Computed band gap, density of states near the Fermi level and mean nearest-neighbour distance for films that contain scandium

Each of the 10 films that contain scandium below appears with its band gap, density of states near the Fermi level and mean nearest-neighbour distance. The values come from calculations with PBEsol in VASP.

```json
[
  {"crystal": "LuScPCl(11-20)", "crystal structure": "R3m", "film": "5.7 Å", "band gap (eV)": 0.000, "DOS within 0.2 eV of the Fermi level (states/eV per atom)": 0.7, "mean nearest-neighbour distance (Å)": 2.58},
  {"crystal": "ScTiFe2Sb2(110)", "crystal structure": "–", "film": "8 Å, Sc at the surface", "band gap (eV)": 0.000, "DOS within 0.2 eV of the Fermi level (states/eV per atom)": 1.0, "mean nearest-neighbour distance (Å)": 2.48},
  {"crystal": "ScAg(110)", "crystal structure": "CsCl type", "film": "14.4 Å", "band gap (eV)": 0.000, "DOS within 0.2 eV of the Fermi level (states/eV per atom)": 1.0, "mean nearest-neighbour distance (Å)": 2.85},
  {"crystal": "Sc3In(111)", "crystal structure": "–", "film": "8 Å, In at the surface", "band gap (eV)": 0.000, "DOS within 0.2 eV of the Fermi level (states/eV per atom)": 1.6, "mean nearest-neighbour distance (Å)": 3.12},
  {"crystal": "Sc2CdPd2Sb(110)", "crystal structure": "–", "film": "9 Å, Cd at the surface", "band gap (eV)": 0.000, "DOS within 0.2 eV of the Fermi level (states/eV per atom)": 0.5, "mean nearest-neighbour distance (Å)": 2.66},
  {"crystal": "LiSc2Pt(110)", "crystal structure": "Heusler", "film": "6.9 Å", "band gap (eV)": 0.000, "DOS within 0.2 eV of the Fermi level (states/eV per atom)": 1.2, "mean nearest-neighbour distance (Å)": 2.77},
  {"crystal": "ScCu2IN2(11-20)", "crystal structure": "P-6m2", "film": "8.1 Å", "band gap (eV)": 0.000, "DOS within 0.2 eV of the Fermi level (states/eV per atom)": 0.6, "mean nearest-neighbour distance (Å)": 2.08},
  {"crystal": "Th3Sc2N5(001)", "crystal structure": "–", "film": "13 Å, Sc at the surface", "band gap (eV)": 0.000, "DOS within 0.2 eV of the Fermi level (states/eV per atom)": 0.2, "mean nearest-neighbour distance (Å)": 2.25},
  {"crystal": "Sc2Zr3(0001)", "crystal structure": "–", "film": "13 Å, Sc at the surface", "band gap (eV)": 0.000, "DOS within 0.2 eV of the Fermi level (states/eV per atom)": 1.2, "mean nearest-neighbour distance (Å)": 3.09},
  {"crystal": "ScTaFeRu(110)", "crystal structure": "P4mm", "film": "6.6 Å", "band gap (eV)": 0.000, "DOS within 0.2 eV of the Fermi level (states/eV per atom)": 1.0, "mean nearest-neighbour distance (Å)": 2.58}
]
```

Crystals with a higher density of states near the Fermi level tend to have a larger mean nearest-neighbour distance as well. One exception involves ScTiFe2Sb2(110) and Sc2CdPd2Sb(110). Although ScTiFe2Sb2(110) has the higher density of states near the Fermi level, with 1.0 states/eV per atom against 0.5 states/eV per atom, its mean nearest-neighbour distance of 2.48 Å is smaller than that of Sc2CdPd2Sb(110), 2.66 Å. Of all entries, Sc3In(111) shows the largest mean nearest-neighbour distance (3.12 Å), while ScCu2IN2(11-20) shows the smallest (2.08 Å).